Listed below are 8 crystals of space group P6_3mc that contain carbon with their volume per atom, elastic constant C12, minimum optical phonon frequency and formation energy, as calculated with PET-OMAD-S in UPET 0.3.1.

| crystal | volume per atom (Å³) | C12 (GPa) | min. optical phonon at Γ (cm⁻¹) | formation energy (eV/atom) |
|---|---|---|---|---|
| NbInC2 | 15.087 | 139.6 | 56 | 0.5501 |
| ScTaInC | 16.239 | 66.4 | 49 | −0.6159 |
| VSiC2 | 10.857 | 124.2 | 118 | 0.0757 |
| NbAlC2 | 13.039 | 146.7 | 94 | 0.1221 |
| MoSiC2 | 11.442 | 139.3 | 65 | 0.2730 |
| TaGaC2 | 13.369 | 143.5 | 55 | 0.3198 |
| VGaC2 | 11.858 | 153.3 | 84 | 0.4068 |
| TaInC2 | 15.070 | 136.6 | 48 | 0.5090 |

A higher minimum optical phonon frequency mostly went together with a smaller volume per atom. The tendency did not hold for NbAlC2 and MoSiC2. With a higher minimum optical phonon frequency (94 cm⁻¹ against 65 cm⁻¹), NbAlC2 nevertheless had the larger volume per atom of the two (13.039 Å³ against 11.442 Å³). For the 3 crystals that contain tantalum, the mean minimum optical phonon frequency came to 51 cm⁻¹. The remaining crystals averaged 83 cm⁻¹. No crystal in the table exceeded VSiC2 in minimum optical phonon frequency, which came to 118 cm⁻¹, and none fell below TaInC2, at 48 cm⁻¹.